# The net spin moment per atom and density of states near the Fermi level of crystals of two elements

The following table gives calculated net spin moment per atom and density of states near the Fermi level for 12 crystals of two elements. The calculations used r2SCAN as implemented in GPAW 26.7.0. The calculations start from structures that had already been relaxed with PBEsol. The mean atomic mass is given by the composition alone and requires no calculation of the crystal.

| crystal | structure | net moment per atom (μB) | DOS within 0.2 eV of the Fermi level (states/eV per atom) | mean atomic mass (u) |
|---|---|---|---|---|
| CoO | rock salt | 1.5 | 1.69 | 37.47 |
| Fe2C | Pnnm | 1.2 | 0.60 | 41.23 |
| GaFe3 | Cu3Au type | 1.8 | 0.36 | 59.31 |
| Ce2O3 | P-3m1 | 0.4 | 1.87 | 65.65 |
| CoGe | CsCl type | 0.5 | 0.23 | 65.78 |
| Co3Pd | P-6m2 | 1.5 | 0.78 | 70.80 |
| Ni2Pd | Immm | 0.6 | 1.24 | 74.60 |
| FePd | P4/mmm | 1.7 | 0.57 | 81.13 |
| CoPd | WC type | 1.2 | 0.87 | 82.68 |
| TiAu2 | I4/mmm | 0.2 | 0.44 | 147.27 |
| VPt3 | Cu3Au type | 0.3 | 0.90 | 159.05 |
| MnPt5 | Cmmm | 0.8 | 0.80 | 171.72 |

Of all entries, the highest density of states near the Fermi level belongs to Ce2O3 (1.87 states/eV per atom) and the lowest density of states near the Fermi level to CoGe (0.23 states/eV per atom). The table shows no clear relation between the net spin moment per atom and the density of states near the Fermi level. A mean density of states near the Fermi level of 0.51 states/eV per atom applies to the 3 crystals that contain iron, while the rest average 0.98 states/eV per atom.